Calculated volume per atom and density for crystals of space group Cm

The numbers below are calculated, not measured: volume per atom and density for 8 crystals of space group Cm, obtained with r2SCAN+D3(BJ) in VASP. The mean atomic mass column needs no calculation at all, since the formula fixes it.

```
crystal     volume per atom (Å³)  mean atomic mass (u)  density (g/cm³)
Zr2TeSe3                   27.08                    91              5.6
HfMoS4                     19.52                    67              5.7
Bi3SbS8                    23.93                    84              5.8
Sb4Te2Se3S                 28.33                   101              5.9
WMoSeS3                    18.57                    76              6.8
NbW3S8                     18.08                    75              6.9
Hf4Te5S3                   28.04                   121              7.1
NbW3Se4S4                  19.55                    91              7.7
```

Of all the entries, NbW3S8 has the smallest volume per atom (18.08 Å³), while Sb4Te2Se3S has the largest (28.33 Å³). Looking down the columns, crystals with a larger volume per atom usually also show a higher mean atomic mass. Compare HfMoS4 with WMoSeS3. Although HfMoS4 has the larger volume per atom, 19.52 Å³ against 18.57 Å³, its mean atomic mass of 67 u is lower than that of WMoSeS3, 76 u. If you take the 3 entries that contain tellurium, their volume per atom averages 27.82 Å³. For the others the average is 19.93 Å³. The volume per atom hardly separates HfMoS4 (19.52 Å³) from NbW3Se4S4 (19.55 Å³), but the mean atomic mass does: 67 u for the first and 91 u for the second.